### A table of net spin moment per atom and formation energy for crystals that contain chromium

The net spin moment per atom and formation energy given below for 7 crystals that contain chromium come from calculations with PBE in VASP.

| crystal | structure | net moment per atom (μB) | formation energy (eV/atom) |
|---|---|---|---|
| Cr21Mo2B6 | Fm-3m | 0.05 | -0.14 |
| Cr6Fe16Si7 | Fm-3m | 0.96 | -0.09 |
| Nb4CrSi3 | I4/mcm | 0.00 | -0.59 |
| Cr6Ni16Ge7 | I-42m | 0.00 | -0.16 |
| Cr2CoPb | Heusler | 1.92 | 0.66 |
| MnCrSb2 | P-3m1 | 1.43 | 0.03 |
| MgCr4Se8 | R3m | 0.78 | -0.57 |

As a rule, though not in every case, the crystals with a larger net spin moment per atom are also those with a higher formation energy. A counterexample is MgCr4Se8, whose net spin moment per atom (0.78 μB) is larger than that of Cr21Mo2B6 (0.05 μB) but whose formation energy (-0.57 eV/atom) is lower than the value for Cr21Mo2B6 (-0.14 eV/atom).